## Calculated formation energy, mean nearest-neighbour distance and density of crystals of space group F-43m that contain bismuth

This table gives formation energy, mean nearest-neighbour distance and density for 6 crystals of space group F-43m that contain bismuth. The values are not measured. They were calculated with PET-OMAD-S, using UPET. The mean atomic mass follows from the chemical formula alone, so it is not a calculated result.

```
crystal     mean atomic mass (u)  formation energy (eV/atom)  mean nearest-neighbour distance (Å)  density (g/cm³)
CsKAgBiBr6                 96.83                      −1.194                                2.993              4.6
CsKAgBiI6                 125.03                      −0.945                                3.183              4.9
Li2AgBi                    82.68                      −0.376                                2.911              7.2
LiCuRhBi                   95.59                      −0.079                                2.729             10.1
LiPdRhBi                  106.31                      −0.316                                2.750             11.0
LiPtRhBi                  128.48                      −0.231                                2.755             13.3
```

In general, the formation energy is lower where the mean nearest-neighbour distance is larger, although there are exceptions. The tendency does not hold for CsKAgBiI6 and CsKAgBiBr6. For CsKAgBiI6, the mean nearest-neighbour distance is 3.183 Å and the formation energy is −0.945 eV/atom. For CsKAgBiBr6, they are 2.993 Å and −1.194 eV/atom. So CsKAgBiI6 has the larger mean nearest-neighbour distance but the higher formation energy. CsKAgBiI6 has the largest mean nearest-neighbour distance, 3.183 Å. LiCuRhBi has the smallest, 2.729 Å.